Crystals of four elements: mean nearest-neighbour distance, density and formation energy

Using the unnamed code with r2SCAN+rVV10, the mean nearest-neighbour distance, density and formation energy of 13 crystals of four elements were calculated, and they are listed in the following table. The column for mean atomic mass follows from the formula of each crystal and does not depend on the calculations.

```
crystal             mean nearest-neighbour distance (Å)  mean atomic mass (u)  density (g/cm³)  formation energy (eV/atom)
Sr2ZrTiO6 (P4/mmm)                                 2.14                 41.03             5.25                     -3.5517
Hf2SiGeO8 (I-4)                                    1.78                 48.81             8.14                     -3.1740
CaTi2PbO6 (P4/mmm)                                 2.09                 43.90             6.22                     -3.0193
Ba2NbInO6 (P4/mmm)                                 2.18                 57.84             6.71                     -2.9148
Mg2TaAlO6 (Fm-3m)                                  2.01                 35.25             5.43                     -2.7500
HfTiPb2O6 (P4/mmm)                                 2.15                 73.68             9.39                     -2.6739
Mg6TeSeO12 (R-3)                                   1.90                 27.22             4.28                     -2.2779
Li4GeCO6 (C2)                                      1.64                 17.37             3.01                     -2.0233
YScInN3 (I4mm)                                     2.26                 48.45             6.25                     -1.3859
Sc4InBN6 (P3m1)                                    1.97                 32.46             4.05                     -1.2558
Al3NiRhRu (P4mm)                                   2.53                 57.27             7.49                     -0.8731
LaPbPI2 (P-6m2)                                    3.10                126.18             4.57                     -0.7480
Re4Te3Se3S2 (P3m1)                                 2.52                119.06             9.30                     -0.0514
```

Crystals with a higher mean atomic mass mostly have a higher density as well. The tendency does not hold for LaPbPI2 and Hf2SiGeO8. Although the mean atomic mass of LaPbPI2 is higher (126.18 u against 48.81 u), its density is lower (4.57 g/cm³ against 8.14 g/cm³). The atoms of LaPbPI2 take up more room than those of Hf2SiGeO8, at 45.88 Å³ against 9.96 Å³. This is why LaPbPI2 is the less dense of the two, even though its atoms are heavier.